### Calculated lattice parameter a and lattice parameter b for crystals of space group P2/m that contain sulfur

We run SevenNet-l3i5+D3(BJ) calculations in SevenNet 0.13.0 on 9 crystals of space group P2/m that contain sulfur and collect their lattice parameter a and lattice parameter b in the table below. We work out the mean atomic mass from the formula, so it isn't a result of the calculations.

| crystal | a (Å) | b (Å) | mean atomic mass (u) |
|---|---|---|---|
| Hf3PtS8 | 8.25 | 3.59 | 82 |
| SnSeS | 6.07 | 3.74 | 77 |
| HfSnS4 | 5.78 | 3.63 | 71 |
| ZrHfS4 | 5.77 | 3.62 | 66 |
| HfTiS4 | 5.65 | 3.49 | 59 |
| W2Se3S | 5.63 | 3.25 | 106 |
| HfPtS4 | 5.54 | 3.57 | 84 |
| ZrPtS4 | 5.53 | 3.58 | 69 |
| TiPtS4 | 5.40 | 3.47 | 62 |

The table shows a clear tendency. Crystals whose lattice parameter a is larger mostly have a lattice parameter b that is larger too. Hf3PtS8 breaks this: its lattice parameter a is 8.25 Å against 5.78 Å for HfSnS4, so it has the larger lattice parameter a, yet its lattice parameter b of 3.59 Å is smaller than the 3.63 Å of HfSnS4. If we scan the lattice parameter a column, Hf3PtS8 comes out on top and TiPtS4 ends up at the bottom.